**Mean nearest-neighbour distance, work function, band gap and surface energy in a set of films that contain lithium**

Below are mean nearest-neighbour distance, work function, band gap and surface energy for 9 films that contain lithium. They come from calculations with PBEsol, carried out in VASP 6.6.1.

| crystal | crystal structure | film | mean nearest-neighbour distance (Å) | work function (eV) | band gap (eV) | surface energy (J/m²) |
|---|---|---|---|---|---|---|
| BaLi4N2(110) | I4_1/amd | 4.1 Å | 2.00 | 2.9 | 0.000 | 1.236 |
| LiSc2Pt(110) | Heusler | 6.9 Å | 2.77 | 3.5 | 0.000 | 1.385 |
| LiTaO2(11-20) | P6_3/mmc | 4.3 Å | 1.92 | 3.2 | 0.000 | 2.412 |
| LiZn(110) | CsCl type | 10.7 Å | 2.60 | 3.6 | 0.000 | 0.778 |
| CaLi4N2(110) | I4_1/amd | 5.3 Å | 1.98 | 2.5 | 0.000 | 1.371 |
| LiMg2(10-10) | P-3m1 | 5.5 Å | 3.01 | 3.6 | 0.000 | 0.655 |
| Li2CdGe2Sn(11-20) | R3m | 8.9 Å | 2.68 | 4.1 | 0.000 | 0.582 |
| LiPd(110) | CsCl type | 4.2 Å | 2.62 | 3.9 | 0.000 | 1.107 |
| LiC6(10-10) | P6/mmm | 3.7 Å | 1.47 | 6.2 | 0.000 | 3.854 |

On the whole, the mean nearest-neighbour distance falls as the surface energy rises: where the surface energy is higher, the mean nearest-neighbour distance is mostly smaller. For LiSc2Pt(110) and LiZn(110) the order is different: LiSc2Pt(110) has the higher surface energy (1.385 J/m² versus 0.778 J/m²), while its mean nearest-neighbour distance (2.77 Å) is larger than that of LiZn(110) (2.60 Å). Although LiSc2Pt(110) and CaLi4N2(110) share nearly the same surface energy (1.385 J/m², 1.371 J/m²), they differ clearly in mean nearest-neighbour distance (2.77 Å, 1.98 Å). The highest surface energy in the table belongs to LiC6(10-10) (3.854 J/m²), the lowest to Li2CdGe2Sn(11-20) (0.582 J/m²).